All entries in the table below, the distance to the site's neighbours and change in volume per atom of 8 point defects in crystals that contain tin, are results of calculations with PBEsol performed in Quantum ESPRESSO 7.5.

| crystal | crystal structure | defect | mean distance to neighbours (Å) | change in volume (%) |
|---|---|---|---|---|
| GeSn | P3m1 | 25% Bi | 2.8234 | 5.02 |
| Si2Sn | P3m1 | 12.5% Sb | 2.5970 | −0.08 |
| Si4SnC5 | Cm | B-doped, cell of 30 atoms | 1.9235 | 1.04 |
| CuAg5Sn2 | Pm | 20% Au | 2.9209 | 0.44 |
| Si5Sn | P-3m1 | 10% P | 2.3308 | −1.02 |
| BaSn5 | P6/mmm | 6.67% Ge | 2.9127 | −1.27 |
| Ba2ZrSnO6 | P4/mmm | La-doped, cell of 40 atoms | 2.2575 | 3.73 |
| ZrNiSn | half-Heusler | 25% Cu | 2.6622 | 1.09 |

Of the crystals in the table, CuAg5Sn2 with 20% Au has the largest distance to the site's neighbours, at 2.9209 Å, and B-doped Si4SnC5 the smallest, at 1.9235 Å. In this table, the distance to the site's neighbours and the change in volume per atom show no clear relation to each other. Averaged over the 3 crystals that contain silicon, the distance to the site's neighbours is 2.2838 Å, compared with 2.7153 Å for the remaining ones.